The table lists the calculated substitution energy and change in volume per atom of 19 gallium-doped crystals, obtained with PET-OMat-S in UPET.

| crystal | crystal structure | defect | substitution energy (eV) | change in volume (%) |
|---|---|---|---|---|
| Ti3In | P6_3/mmc | Ga-doped, cell of 24 atoms | −0.59 | −1.7 |
| Cd4Se3S | P-43m | Ga-doped, cell of 32 atoms | 0.37 | −0.9 |
| AlPO4 | I-4 | Ga-doped, cell of 30 atoms | 3.28 | −0.7 |
| Mg2CdSnSe4 | P4/mmm | Ga-doped, cell of 32 atoms | 0.32 | −0.6 |
| Cu4SbAs | P4mm | Ga-doped, cell of 24 atoms | −0.11 | −0.4 |
| Si5Ge5C2 | Pm | Ga-doped, cell of 48 atoms | 0.37 | −0.1 |
| Co4Si3Ge | R3 | Ga-doped, cell of 32 atoms | −0.30 | 0.0 |
| Ni2Ge | P6_3/mmc | Ga-doped, cell of 36 atoms | −0.22 | 0.0 |
| SiGe7 | Amm2 | Ga-doped, cell of 32 atoms | 0.09 | 0.0 |
| Pd2SiGe | Pmc2_1 | Ga-doped, cell of 32 atoms | −0.40 | 0.3 |
| ZrSi2 | Fddd | Ga-doped, cell of 36 atoms | 0.39 | 0.5 |
| SiGe | P3m1 | Ga-doped, cell of 36 atoms | 0.30 | 0.6 |
| ZnO | zinc blende | Ga-doped, cell of 32 atoms | −0.19 | 0.8 |
| Mg2HfSiAs4 | I-4 | Ga-doped, cell of 32 atoms | 0.01 | 0.9 |
| FeNi3 | Cu3Au type | Ga-doped, cell of 32 atoms | −0.37 | 0.9 |
| SiGe5N8 | R-3m | Ga-doped, cell of 28 atoms | 0.40 | 0.9 |
| SiC | P6_3mc | Ga-doped, cell of 32 atoms | 2.32 | 1.4 |
| Co3S4 | Fd-3m | Ga-doped, cell of 28 atoms | −0.14 | 3.3 |
| MnB2 | P6/mmm | Ga-doped, cell of 24 atoms | 3.37 | 6.8 |

Ga-doped MnB2 has the highest substitution energy in the table, at 3.37 eV, and Ga-doped Ti3In the lowest, at −0.59 eV. No consistent connection between substitution energy and change in volume per atom appears in the table.